## Calculated minimum direct gaps of crystals of space group Cmcm that contain oxygen

For 8 crystals of space group Cmcm that contain oxygen, the table gives the minimum direct gaps. These are calculated values, obtained with LAK in VASP 6.6.1. The crystal structures were relaxed beforehand with PBE, a different method from the one used for the values here. The mean atomic mass is not a calculated result. It follows directly from the chemical formula.

```
crystal    mean atomic mass (u)  minimum direct gap (eV)
MgGe2O5                    31.2                     3.20
ZnSn2O5                    47.8                     1.73
MgHf2O5                    57.7                     5.38
MgTi2O5                    25.0                     3.41
TiFe2O5                    29.9                     1.96
MgSn2O5                    42.7                     2.63
MgZr2O5                    35.8                     5.07
SrCaTi2O6                  31.9                     2.64
```

The largest minimum direct gap in the table belongs to MgHf2O5, at 5.38 eV. At the other end, ZnSn2O5 has the smallest minimum direct gap, at 1.73 eV. If you sort the entries by mean atomic mass, the minimum direct gap does not follow any clear pattern.